## Point defects in crystals that contain tungsten: defect formation energy and density of states near the Fermi level

Recorded below are the defect formation energy and density of states near the Fermi level of 9 point defects in crystals that contain tungsten. Every value was calculated with r2SCAN using VASP.

```
crystal     crystal structure                                                      defect  defect formation energy (eV)  DOS within 0.4 eV of the Fermi level (states/eV per atom)
HfTi2WO8                 Pmm2         O vacancy (next to 1 Hf and 2 Ti), cell of 23 atoms                           6.1                                                       0.17
WMoSi2Ge2                P4mm                                Mo vacancy, cell of 23 atoms                           3.4                                                       0.19
W4Si5Ge3                 Amm2  Si-on-W antisite (next to 2 Ge and 8 Si), cell of 24 atoms                           4.8                                                       0.24
Ta2W2Si7Ge                 Cm                  Si vacancy (site 3 of 7), cell of 35 atoms                           2.5                                                       0.29
Hf3W3C5                    Cm            W-on-Hf antisite (site 2 of 2), cell of 33 atoms                           2.7                                                       0.35
W3Mo5N8                    Pm            W-on-Mo antisite (site 2 of 5), cell of 32 atoms                           0.7                                                       0.37
WSnO4                  I4_1md                                Sn vacancy, cell of 23 atoms                          −0.3                                                       0.37
WMo8                   I4/mmm           W-on-Mo antisite (next to 8 Mo), cell of 27 atoms                           0.0                                                       0.57
Ti3WC2                   Ima2          C vacancy (next to 4 Ti and 2 W), cell of 23 atoms                           2.4                                                       0.62
```

The highest density of states near the Fermi level belongs to the C vacancy in Ti3WC2 (0.62 states/eV per atom) and the lowest to the O vacancy in HfTi2WO8 (0.17 states/eV per atom). Sorting the table by density of states near the Fermi level shows the defect formation energy decreasing for the most part. The C vacancy in Ti3WC2 and the Sn vacancy in WSnO4 do not fit the pattern. With 0.62 states/eV per atom, the C vacancy in Ti3WC2 has a higher density of states near the Fermi level than the Sn vacancy in WSnO4 with 0.37 states/eV per atom, yet the defect formation energy of the C vacancy in Ti3WC2 (2.4 eV) is higher than that of the Sn vacancy in WSnO4 (−0.3 eV).